We calculated the band gap, effective hole mass and effective electron mass of 6 crystals that contain magnesium. The method was WC. The program was FLEUR MaX-R8.1. The results are collected in the table below. Keep in mind how the structures were prepared. They were relaxed earlier with r2SCAN. The column with the mean atomic mass needs no calculation. You can get it from the formula alone.

```
crystal           mean atomic mass (u)  band gap (eV)  hole mass (mₑ)  electron mass (mₑ)
CaMg2Bi2 (P-3m1)                101.33          0.485             0.1               0.037
MgZnCd2Te4 (Pm)                 103.11          0.940             0.2               0.086
Mg2TeSe (R-3m)                   63.80          0.510             0.3               0.244
CaMg2Sb2 (P-3m1)                 66.44          0.803             0.2               0.299
MgZnO2 (P-3m1)                   30.42          1.942             1.2               0.302
MgAl2C2 (P-3m1)                  20.46          1.691             0.6               0.355
```

Which crystal has the largest effective electron mass? The answer is MgAl2C2, with 0.355 mₑ. The smallest effective electron mass is found for CaMg2Bi2, with 0.037 mₑ. There is a tendency in the table. Crystals with a larger effective electron mass generally show a lower mean atomic mass. It holds for most crystals, but not necessarily for all. Here is one exception. The effective electron mass of MgZnCd2Te4 is 0.086 mₑ, and that of CaMg2Bi2 is 0.037 mₑ. So MgZnCd2Te4 has the larger effective electron mass. But the mean atomic mass of MgZnCd2Te4 is higher: 103.11 u, compared with 101.33 u for CaMg2Bi2. CaMg2Sb2 and MgZnO2 make an instructive pair. The effective electron mass is 0.299 mₑ for CaMg2Sb2 and 0.302 mₑ for MgZnO2. The mean atomic mass, however, is 66.44 u for CaMg2Sb2 and 30.42 u for MgZnO2.